Calculated formation energy and lattice parameter a for crystals of space group Pm-3m that contain phosphorus

Calculations with r2SCAN in the unnamed plane-wave code gave the formation energy and lattice parameter a of 6 crystals of space group Pm-3m that contain phosphorus, which are collected in the table. The column for mean atomic mass is obtained from the formula of each crystal and not from the calculations.

```
crystal,mean atomic mass (u),formation energy (eV/atom),a (Å)
Ga4PN3,44,0.265,4.5042
Ga4P3N,48,0.210,4.9444
Ga3InP4,56,-0.007,5.2294
Ca3GeP,45,-0.685,5.3679
GaIn3P4,67,-0.053,5.4174
Lu3ZrP4,93,-1.743,5.4443
```

A larger lattice parameter a mostly goes together with a lower formation energy in this table. Compared with Ca3GeP, GaIn3P4 has a larger lattice parameter a, 5.4174 Å against 5.3679 Å. Its formation energy, however, is higher: −0.053 eV/atom against −0.685 eV/atom. Although GaIn3P4 and Lu3ZrP4 are close in lattice parameter a, at 5.4174 Å and 5.4443 Å, their formation energy is −0.053 eV/atom and −1.743 eV/atom respectively.